**Table of minimum optical phonon frequency, density and maximum zone-centre phonon frequency without LO shift for crystals that contain nitrogen**

For 9 crystals that contain nitrogen, the minimum optical phonon frequency, density and maximum zone-centre phonon frequency without LO shift were calculated with r2SCAN+D3(BJ) in the unnamed plane-wave code. The results are listed in the table below.

```
crystal,structure,min. optical phonon at Γ (cm⁻¹),density (g/cm³),"max. phonon at Γ, no LO shift (cm⁻¹)"
InN,wurtzite,86.4,6.92,581
Sc2InN3,P-3m1,127.2,5.86,641
Y3Sc4InN8,Pmmm,46.6,5.50,677
Zn2GeSnN4,Pc,107.6,6.41,740
SiGeSnN4,P2_1/m,91.4,5.08,993
CuBC4N4,P-43m,77.6,1.91,2321
H13C14S2N2,P-1,32.7,1.44,3112
H3C8N2O2,P2_1,26.6,1.67,3267
H3C8NOF2,P2_1/c,42.6,1.85,3454
```

H3C8NOF2 has the highest maximum zone-centre phonon frequency without LO shift in the table (3454 cm⁻¹). The lowest maximum zone-centre phonon frequency without LO shift is found for InN (581 cm⁻¹). As a rule, a higher maximum zone-centre phonon frequency without LO shift goes with a lower density, though not in every case.

The tendency does not hold for H3C8NOF2 and H13C14S2N2. The maximum zone-centre phonon frequency without LO shift of H3C8NOF2, 3454 cm⁻¹, is higher than that of H13C14S2N2, 3112 cm⁻¹, but its density, 1.85 g/cm³, is higher than the 1.44 g/cm³ of H13C14S2N2. The mean maximum zone-centre phonon frequency without LO shift is 3038 cm⁻¹ for the 4 crystals that contain carbon and 726 cm⁻¹ for all others.